**Computed density and mean nearest-neighbour distance across crystals that contain aluminium**

Calculations with PBEsol in VASP provided the density and mean nearest-neighbour distance of 13 crystals that contain aluminium, which are summarized in the table below. Only the mean atomic mass is not a calculated quantity here. It is fixed by the formula.

```
crystal      structure  density (g/cm³)  mean atomic mass (u)  mean nearest-neighbour distance (Å)
AlAg3             Pmmn              9.0                    88                                2.805
Mg14AlGa          Amm2              2.1                    27                                3.061
ScAlGa2N4          R3m              5.8                    33                                2.106
AlSbO4          P3_221              3.8                    35                                1.781
Al6Co2Ni3Cu       Pmm2              6.1                    43                                2.457
YAl4N5            R-3m              4.7                    27                                2.090
TaAlOs2        Heusler             16.6                   147                                2.672
Al2CuRu         P4/mmm              6.9                    55                                2.562
Al5Mo             R-3c              4.2                    38                                2.711
Hf4ZnAl6Ag        C2/m              8.6                    87                                2.740
Al6CoNiCu4        P2/m              5.7                    44                                2.470
Zr6AlCoSb          P-6              6.9                    84                                2.768
AlIn2SbP2         P3m1              4.6                    73                                2.507
```

The density and the mean atomic mass tend to rise together: a higher density usually comes with a higher mean atomic mass. An exception is found in ScAlGa2N4 and AlIn2SbP2. The density is 5.8 g/cm³ for ScAlGa2N4 and 4.6 g/cm³ for AlIn2SbP2, so ScAlGa2N4 has the higher density, while its mean atomic mass, 33 u, is lower than that of AlIn2SbP2, 73 u.

The lower density of AlIn2SbP2 comes entirely from the room its atoms occupy. Its volume per atom is 26.39 Å³, whereas that of ScAlGa2N4 is 9.60 Å³, and this more than offsets the heavier atoms of AlIn2SbP2, because density is mean atomic mass divided by volume per atom. Of all entries, Mg14AlGa shows the lowest density, 2.1 g/cm³, and TaAlOs2 the highest, 16.6 g/cm³.